# Calculated mean nearest-neighbour distance, minimum direct gap and lattice parameter c for a set of crystals of space group C2

Using vdW-DF-cx within SIESTA 5.4.2, we calculated the mean nearest-neighbour distance, minimum direct gap and lattice parameter c of 7 crystals of space group C2. The results are collected in the table.

```
crystal     mean nearest-neighbour distance (Å)  minimum direct gap (eV)  c (Å)
Cd4P6ICl                                  2.435                     1.51   7.45
BiSbBr6                                   2.857                     2.29   6.84
TiNiP2S6                                  2.133                     0.36   6.49
Cd2Ge2AsP3                                2.424                     0.36   5.84
Zn2Si2As3P                                2.350                     1.22   5.59
GeC2O6                                    1.440                     4.40   4.90
LuScSi2O7                                 1.736                     4.83   4.69
```

- The largest lattice parameter c in the table, 7.45 Å, belongs to Cd4P6ICl, and the smallest, 4.69 Å, to LuScSi2O7.
- Crystals with a larger lattice parameter c tend to have a larger mean nearest-neighbour distance.
- A counterexample is given by Cd4P6ICl and BiSbBr6. With a lattice parameter c of 7.45 Å, Cd4P6ICl exceeds BiSbBr6 (6.84 Å) in this respect, but its mean nearest-neighbour distance, 2.435 Å, is smaller than the 2.857 Å found for BiSbBr6.